The values of density of states near the Fermi level and work function in this table are calculated, not measured. They come from LDA runs in GPAW for 13 films with (111) faces. Before these calculations, each structure had been relaxed with PBE.

```
crystal        crystal structure                     film  DOS within 0.2 eV of the Fermi level (states/eV per atom)  work function (eV)
ScZnPt6(111)                   –   9 Å, Zn at the surface                                                       0.88                5.39
CoSi2(111)              fluorite                    9.3 Å                                                       0.68                5.37
Co(111)                        –   8 Å, Co at the surface                                                       0.86                5.34
Cu3Pd(111)            Cu3Au type                    4.3 Å                                                       0.43                5.27
ScPt3(111)                     –   9 Å, Sc at the surface                                                       0.97                5.22
Au(111)                      bcc                   12.4 Å                                                       0.26                5.00
Fe3Ge(111)            Cu3Au type                   10.5 Å                                                       0.72                4.98
InAg3(111)                     –  10 Å, Ag at the surface                                                       0.42                4.71
Tl2WCl6(111)               Fm-3m                   11.6 Å                                                       1.21                4.70
FeW3(111)                      –   7 Å, Fe at the surface                                                       1.09                4.67
Ti3Sn(111)            Cu3Au type                    9.6 Å                                                       1.47                4.55
Li2Zn3Cd(111)                  –  11 Å, Cd at the surface                                                       0.37                4.26
LiZn(111)                      –  11 Å, Li at the surface                                                       0.37                2.94
```

Ti3Sn(111) has the highest density of states near the Fermi level in the table, at 1.47 states/eV per atom. Au(111) has the lowest, at 0.26 states/eV per atom. These data show no clear trend of density of states near the Fermi level with work function. InAg3(111) and FeW3(111) have nearly the same work function, at 4.71 eV and 4.67 eV. Their density of states near the Fermi level differs clearly, at 0.42 states/eV per atom and 1.09 states/eV per atom.